## Properties of crystals that contain oxygen: band gaps

The following entries cover 18 crystals that contain oxygen. Their band gaps are calculated values, obtained with TPSS in Quantum ESPRESSO. Structural relaxation had been carried out earlier with PBEsol. Unlike the other columns, the mean atomic mass comes from the formula rather than from the calculations.

| crystal | structure | mean atomic mass (u) | band gap (eV) |
|---|---|---|---|
| SrSc2ZrO6 | P4/mmm | 36.5 | 1.524 |
| MgZnCd2O4 | Amm2 | 47.3 | 0.560 |
| BaSrTi2O6 | P4/mmm | 41.7 | 2.070 |
| La3ScO6 | R3 | 55.8 | 4.028 |
| MgZnCdO3 | P-3m1 | 41.7 | 1.175 |
| Mo2S3O3 | C2/m | 42.0 | 0.000 |
| Sr2CaWO6 | P2_1/c | 49.5 | 3.281 |
| YScAl2O6 | P4/mmm | 28.4 | 2.018 |
| BaCa2Ti3O9 | Cmmm | 33.7 | 2.068 |
| Al2O3 | R3m | 20.4 | 4.409 |
| Ba3ZrTi2O9 | P4mm | 49.5 | 2.059 |
| La2Ti2O7 | Cmc2_1 | 44.1 | 3.038 |
| Al2O3 | R-3 | 20.4 | 6.249 |
| ZrO2 | P4_2/nmc | 41.1 | 4.292 |
| TiRuO4 | P2_1/c | 35.5 | 0.000 |
| Li2SiO3 | Cmc2_1 | 15.0 | 5.518 |
| TiO2 | P4_2/mnm | 26.6 | 2.119 |
| HfO2 | fluorite | 70.2 | 3.953 |

Crystals that contain aluminium, 3 in number, show a mean band gap of 4.225 eV, compared with 2.379 eV for the rest. Sorting the crystals by band gap leaves the mean atomic mass without any clear pattern.